### Computed values of volume per atom, minimum optical phonon frequency, Young's modulus and Debye temperature for crystals that contain silver

The volume per atom, minimum optical phonon frequency, Young's modulus and Debye temperature of 9 crystals that contain silver were obtained from MACE-MPA-0 calculations run in MACE 0.3.16, and the results are tabulated here.

| crystal | structure | volume per atom (Å³) | min. optical phonon at Γ (cm⁻¹) | Young's modulus (GPa) | elastic Debye temperature (K) |
|---|---|---|---|---|---|
| NbAg3S4 | P-43m | 29.0 | 42.0 | 28 | 180.9 |
| LiAg7O4 | R-3m | 18.0 | 16.4 | 14 | 110.8 |
| Ga2Ag2TeSe3 | Fmm2 | 27.1 | 38.6 | 37 | 174.4 |
| MnAg2SnS4 | I-42m | 23.9 | 49.6 | 36 | 198.9 |
| Co2CuAg | P4mm | 13.1 | 91.0 | 122 | 317.2 |
| InCoAgSe3 | Cm | 25.7 | 34.6 | 33 | 167.3 |
| Co2NiAg | P4/mmm | 12.7 | 72.7 | 189 | 397.6 |
| Mg2Ag5 | C2/m | 18.2 | 66.9 | 66 | 227.3 |
| TlAgTe | P-6m2 | 31.9 | 18.4 | 24 | 113.5 |

Of the crystals in the table, Co2CuAg had the highest minimum optical phonon frequency, at 91.0 cm⁻¹, and LiAg7O4 the lowest, at 16.4 cm⁻¹. In most cases, a higher Debye temperature went with a higher minimum optical phonon frequency.

One counterexample was Co2NiAg, whose Debye temperature of 397.6 K was higher than that of Co2CuAg, at 317.2 K. Its minimum optical phonon frequency, 72.7 cm⁻¹, was nevertheless lower than the 91.0 cm⁻¹ found for Co2CuAg. Splitting the table into the 3 crystals that contain cobalt and the rest gave mean minimum optical phonon frequencies of 66.1 cm⁻¹ and 38.6 cm⁻¹. Calculations of this kind did not show whether all of these crystals can be made, and some of them exist only on paper.